For 11 crystals that contain oxygen, the band gap and volume per atom were calculated with VASP at the r2SCAN+D3(BJ) level and are given in the table.

| crystal | structure | band gap (eV) | volume per atom (Å³) |
|---|---|---|---|
| MgSnO3 | R32 | 3.1 | 11.1 |
| CsLaGe2O6 | P4/mmm | 0.2 | 11.9 |
| Mg3Cu2Cl2O4 | I4/mmm | 0.0 | 12.7 |
| CaHg2SnO5 | P3m1 | 0.0 | 13.2 |
| SrHg2SnO5 | P3m1 | 0.0 | 13.7 |
| CuAs2O4 | P4_2/mbc | 1.6 | 14.4 |
| Si3GeO8 | P3 | 5.4 | 15.9 |
| Mg2CdSn5O8 | Pm | 0.3 | 16.9 |
| In2O | Pn-3m | 0.0 | 20.9 |
| BaTl2O2 | R-3m | 2.0 | 22.4 |
| CsAuO | Cmcm | 1.8 | 29.8 |

The values show no clear connection between band gap and volume per atom.